# Crystals of space group I-42m: refractive index at 193 nm, lattice parameter a and onset of strong absorption

Listed below are 12 crystals of space group I-42m together with their refractive index at 193 nm, lattice parameter a and onset of strong absorption. These values were obtained from calculations with r2SCAN performed in VASP 6.6.1.

```
crystal,refractive index at 193 nm,a (Å),onset of absorption above 10 per μm (eV)
ZnBeSi2As4,1.610,5.423,2.33
CdCu2GeSe4,2.114,5.778,1.31
GaInAg2S4,2.524,5.499,2.77
CdCu2SiSe4,2.160,5.738,2.07
Li2GaInS4,2.507,5.431,3.74
ZnCu2GeS4,2.425,5.279,1.86
ZnBeSn2As4,1.232,5.782,1.82
CdCu2SiTe4,1.681,6.148,1.65
GaInCu2S4,2.304,5.426,2.11
Zr3HfO8,2.963,5.081,5.04
ZnCu2GeSe4,2.368,5.580,1.25
Cu2HgGeS4,2.102,5.509,1.67
```

Of the crystals in the table, Zr3HfO8 had the highest onset of strong absorption, at 5.04 eV, and ZnCu2GeSe4 the lowest, at 1.25 eV. A tendency was apparent for the lattice parameter a to be smaller in crystals whose onset of strong absorption was higher. A comparison of GaInAg2S4 and ZnCu2GeS4 gave a contrary result: GaInAg2S4 had a higher onset of strong absorption (2.77 eV, against 1.86 eV for ZnCu2GeS4), but its lattice parameter a was larger (5.499 Å, against 5.279 Å). A mean onset of strong absorption of 1.70 eV was found for the 7 crystals that contain copper, and one of 3.14 eV for the rest.